The mean nearest-neighbour distance and density in this table belong to 7 crystals of space group I4/mmm that contain nickel and result from calculations with CHGNet 0.3.0 in the chgnet package. The column with the mean atomic mass follows from the formula and does not depend on the calculations.

```
crystal   mean atomic mass (u)  mean nearest-neighbour distance (Å)  density (g/cm³)
YNi2B2C                     40                               1.8596            6.114
ScNi2Si2                    44                               2.4032            5.227
Ni                          59                               2.4259            8.962
VNi3                        57                               2.4930            8.454
BaNi2As2                    81                               2.5795            6.616
Ni3Sn                       74                               2.6130            9.522
CoNi2Sn6                    99                               2.6885            8.146
```

You can see a tendency for the mean atomic mass to be higher where the mean nearest-neighbour distance is larger. The tendency breaks for VNi3 and Ni. With 2.4930 Å against 2.4259 Å, the mean nearest-neighbour distance of VNi3 is larger, yet its mean atomic mass (57 u) is lower than that of Ni (59 u). Of all entries, CoNi2Sn6 shows the largest mean nearest-neighbour distance (2.6885 Å) and YNi2B2C the smallest (1.8596 Å).